The table below lists the formation energy and Fermi velocity of 8 crystals that contain niobium. All values were calculated with RPBE in GPAW.

```
crystal            formation energy (eV/atom)  mean Fermi velocity (×10⁵ m/s)
NbPtRu2 (Heusler)                     −0.0146                             3.0
NbRu (CsCl type)                      −0.1759                             3.2
NbNiPt (Imm2)                         −0.4968                             4.2
NbVC2 (P4/mmm)                        −0.4872                             4.9
NbMo (R-3m)                            0.2541                             5.6
NbC (P6_3/mmc)                        −0.5024                             5.7
TaNbC2 (P4/mmm)                       −0.6490                             8.4
NbN (rock salt)                       −0.8203                             8.5
```

The highest formation energy in the table belongs to NbMo (0.2541 eV/atom), and the lowest belongs to NbN (−0.8203 eV/atom). The Fermi velocity and the formation energy mostly move in opposite directions. A crystal with a higher Fermi velocity usually has a lower formation energy. Comparing NbMo with NbRu shows an exception. The Fermi velocity of NbMo is higher (5.6 ×10⁵ m/s against 3.2 ×10⁵ m/s), while its formation energy is higher (0.2541 eV/atom against −0.1759 eV/atom).